A table of computed formation energy, electron mean free path at 300 K and basal-plane phonon-limited resistivity at 300 K for crystals of three elements

This table gives computed formation energy, electron mean free path at 300 K and basal-plane phonon-limited resistivity at 300 K for 7 crystals of three elements. The calculations used r2SCAN as implemented in the unnamed code.

\begin{tabular}{lrrr}
\hline
crystal & formation energy (eV/atom) & electron mean free path at 300 K (nm) & basal-plane phonon-limited resistivity at 300 K (μΩ cm) \\
\hline
Ta2Al3Pt (P6\_3/mmc) & -0.70 & 12.7 & 32 \\
Ta2Al3Rh (P6\_3/mmc) & -0.63 & 4.5 & 56 \\
V2GaC (P6\_3/mmc) & -0.62 & 5.7 & 18 \\
Y3Zn2Au (P4/mmm) & -0.59 & 3.5 & 40 \\
In3NiPd (P3m1) & -0.37 & 19.3 & 7 \\
AlNi5As (P4/mmm) & -0.37 & 29.6 & 14 \\
InAuPd2 (P-3m1) & -0.25 & 13.5 & 10 \\
\hline
\end{tabular}

Among these crystals, the formation energy is highest for InAuPd2 (-0.25 eV/atom). It is lowest for Ta2Al3Pt (-0.70 eV/atom). We observe an inverse trend between the formation energy and the basal-plane phonon-limited resistivity at 300 K. Exceptions may occur. Compare Ta2Al3Rh with Ta2Al3Pt. The formation energy is higher for Ta2Al3Rh (-0.63 eV/atom against -0.70 eV/atom). The basal-plane phonon-limited resistivity at 300 K is higher for Ta2Al3Rh (56 μΩ cm against 32 μΩ cm). The formation energy barely separates Ta2Al3Rh (-0.63 eV/atom) from V2GaC (-0.62 eV/atom). The basal-plane phonon-limited resistivity at 300 K does, with 56 μΩ cm against 18 μΩ cm.